Computed mean nearest-neighbour distance and work function of selected films with (001) faces

We calculated the mean nearest-neighbour distance and work function of 9 films with (001) faces with LDA, using SIESTA. The results are collected in the table.

```
crystal,crystal structure,film,mean nearest-neighbour distance (Å),work function (eV)
Y(001),–,"8 Å, Y at the surface",3.372,2.271
YSc2(001),–,"8 Å, Sc at the surface",3.211,2.372
Ca2CuO3(001),Immm,12.0 Å,2.034,2.730
TaW2(001),Fmmm,6.7 Å,2.718,4.775
Ni3Sn4(001),C2/m,10.2 Å,2.523,4.353
MnAu2(001),I4/mmm,17.4 Å,2.703,4.872
NiSi(001),P2_13,4.5 Å,2.260,4.859
Pt2Mo(001),Immm,4.1 Å,2.707,5.662
Nb3V2B5(001),–,"8 Å, V at the surface",2.025,4.254
```

The work function does not follow the mean nearest-neighbour distance in any clear way here. No crystal in the table exceeds the mean nearest-neighbour distance of Y(001), which is 3.372 Å, and none falls below that of Nb3V2B5(001), which is 2.025 Å. Ca2CuO3(001) and Nb3V2B5(001) have nearly the same mean nearest-neighbour distance (2.034 Å and 2.025 Å) but clearly different work function (2.730 eV and 4.254 eV).